### Results for crystals of space group R3: band gaps

The table lists band gaps for 8 crystals of space group R3, calculated with PBEsol+D3(BJ) in SIESTA. The crystal structures come from an earlier relaxation with PBE. The atomic mass column needs no calculation. Each value derives from the formula.

| crystal | band gap (eV) | mean atomic mass (u) |
|---|---|---|
| Al2GaInO6 | 2.862 | 33.45 |
| AlGaIn2O6 | 1.836 | 42.23 |
| Ga3InO6 | 1.740 | 42.00 |
| AlIn3O6 | 1.445 | 46.74 |
| AlGa2InO6 | 2.248 | 37.72 |
| Al3InO6 | 3.440 | 29.18 |
| AlGa3O6 | 2.892 | 33.21 |
| Al3GaO6 | 4.436 | 24.67 |

As a rule, where the mean atomic mass is higher, the band gap is smaller. Compare AlGaIn2O6 with Ga3InO6: the mean atomic mass of AlGaIn2O6 is higher at 42.23 u (against 42.00 u), but its band gap of 1.836 eV is larger than the 1.740 eV of Ga3InO6. Of all entries, AlIn3O6 shows the smallest band gap, 1.445 eV, and Al3GaO6 the largest band gap, 4.436 eV.